Comparing point defects in crystals that contain oxygen by distance to the site's neighbours and change in volume per atom

Here we look at 14 point defects in crystals that contain oxygen. For each one, the table gives the distance to the site's neighbours and change in volume per atom as calculated with PBEsol using the unnamed code.

| crystal | crystal structure | defect | mean distance to neighbours (Å) | change in volume (%) |
|---|---|---|---|---|
| SnSiO4 | I-4 | Ag-doped, cell of 30 atoms | 1.945 | −2.63 |
| Al4Bi2O9 | Pbam | Ti-doped, cell of 30 atoms | 1.967 | −1.22 |
| MgZn4Cd3O8 | Cm | 25% Cu | 1.989 | −0.98 |
| MgZnO2 | P3m1 | 8.33% N | 1.966 | 0.16 |
| GeO2 | P3_121 | N-doped, cell of 27 atoms | 1.839 | 0.18 |
| Ti2O | CdI2 type | N-doped, cell of 27 atoms | 2.071 | 0.20 |
| CaVO2 | C2/m | Nb-doped, cell of 32 atoms | 2.224 | 0.51 |
| SrRuP2O8 | C2/m | 12.5% N | 1.667 | 1.18 |
| Fe2O3 | R-3c | Zn-doped, cell of 40 atoms | 2.039 | 1.22 |
| MgSiO3 | C2/c | 12.5% Sb | 1.993 | 3.83 |
| Ba4Zr3O10 | I4/mmm | Br-doped, cell of 34 atoms | 2.826 | 4.22 |
| CaTiO3 | Pnma | P-doped, cell of 40 atoms | 2.285 | 4.59 |
| Ba3Ti2TaO9 | Cmmm | Bi-doped, cell of 30 atoms | 2.267 | 7.14 |
| Li2O | Pnma | 25% P | 2.575 | 25.14 |

A quick scan shows that the change in volume per atom ranges from −2.63 % for Ag-doped SnSiO4 up to 25.14 % for Li2O with 25% P. Next, compare change in volume per atom and distance to the site's neighbours. In this table, a larger change in volume per atom usually goes along with a larger distance to the site's neighbours. Exceptions do occur, such as SrRuP2O8 with 12.5% N compared with MgZn4Cd3O8 with 25% Cu. With 1.18 % against −0.98 %, SrRuP2O8 with 12.5% N has the larger change in volume per atom, but its distance to the site's neighbours (1.667 Å) is smaller than that of MgZn4Cd3O8 with 25% Cu (1.989 Å).